For 13 crystals of space group R3 that contain oxygen, the Young's modulus, maximum zone-centre phonon frequency without LO shift and Poisson's ratio were calculated with MACE-MPA-0 using MACE, and the results are collected in the following table.

| crystal | Young's modulus (GPa) | max. phonon at Γ, no LO shift (cm⁻¹) | Poisson's ratio |
|---|---|---|---|
| Ti2AgSbO6 | 34.5 | 679.95 | 0.339 |
| Na3NbH6O7 | 48.6 | 3187.28 | 0.289 |
| La5ScO9 | 79.1 | 579.24 | 0.342 |
| KNaTaNbO6 | 89.0 | 768.49 | 0.271 |
| BaCdSn2O6 | 97.8 | 592.02 | 0.331 |
| Zr2FeCuO6 | 133.7 | 599.38 | 0.353 |
| La2LuAlO6 | 135.1 | 582.40 | 0.330 |
| SrHfFe2O6 | 148.2 | 616.79 | 0.321 |
| NaLiIr2O6 | 154.9 | 634.88 | 0.334 |
| ZnSn2PbO6 | 157.0 | 656.87 | 0.315 |
| InCuSi2O6 | 180.6 | 724.97 | 0.318 |
| HfZn2GeO6 | 218.8 | 708.82 | 0.279 |
| TiAl3O6 | 283.8 | 687.77 | 0.280 |

As a rule, though not without exceptions, the crystals whose maximum zone-centre phonon frequency without LO shift is higher are those whose Poisson's ratio is lower. The comparison of Ti2AgSbO6 with La2LuAlO6 runs against this pattern. Although Ti2AgSbO6 has a higher maximum zone-centre phonon frequency without LO shift (679.95 cm⁻¹ versus 582.40 cm⁻¹), its Poisson's ratio of 0.339 is higher than that of La2LuAlO6 (0.330). Among the crystals in the table, Zr2FeCuO6 has the highest Poisson's ratio, at 0.353, and KNaTaNbO6 the lowest, at 0.271.